The table below lists the density, formation energy and volume per atom of 18 crystals that contain antimony, calculated with PBE in CP2K.

| crystal | structure | density (g/cm³) | formation energy (eV/atom) | volume per atom (Å³) |
|---|---|---|---|---|
| B6Sb2PN3 | P31m | 4.8 | 0.51 | 11.06 |
| In2SbN | P3m1 | 6.2 | 0.23 | 24.38 |
| AlGa3Sb3N | P3m1 | 5.0 | 0.13 | 25.69 |
| AlIn5Sb3N3 | Pm | 5.6 | 0.10 | 25.04 |
| AlGa5Sb3N3 | Pm | 4.7 | −0.08 | 22.94 |
| Ge4BiSb3Te10 | Pm | 5.9 | −0.09 | 33.21 |
| In2SbP | P-4m2 | 5.0 | −0.14 | 31.49 |
| InAlSb2 | Ima2 | 4.8 | −0.15 | 33.37 |
| In3Sb2As | I-4m2 | 5.3 | −0.16 | 34.49 |
| AlGa2Sb3 | Cm | 4.8 | −0.17 | 30.40 |
| AlGa3Sb4 | P-43m | 5.0 | −0.17 | 30.25 |
| AlGa7Sb2As6 | R3 | 5.3 | −0.18 | 23.47 |
| Al2InSb2As | Cm | 4.5 | −0.22 | 29.83 |
| Ga3SbAs2 | P3m1 | 5.1 | −0.25 | 26.00 |
| AlInSbP | R3m | 4.3 | −0.25 | 28.23 |
| Al3Sb2P | P3m1 | 3.6 | −0.27 | 26.97 |
| SrPd2Sb2 | I4/mmm | 7.2 | −0.64 | 24.95 |
| ScSb | rock salt | 5.4 | −0.98 | 25.60 |

- The highest density here is that of SrPd2Sb2, 7.2 g/cm³, and the lowest is found for Al3Sb2P, 3.6 g/cm³.
- No clear trend links the density to the volume per atom in these results.
- To obtain the density in g/cm³, divide the mean atomic mass in u by the volume per atom in Å³, then multiply by 1.6605.
- Averaged over the 4 crystals that contain phosphorus, the density is 4.4 g/cm³. The remaining crystals average 5.3 g/cm³.

Calculations of this kind do not tell us whether all of these crystals can actually be made, and some of them exist only on paper.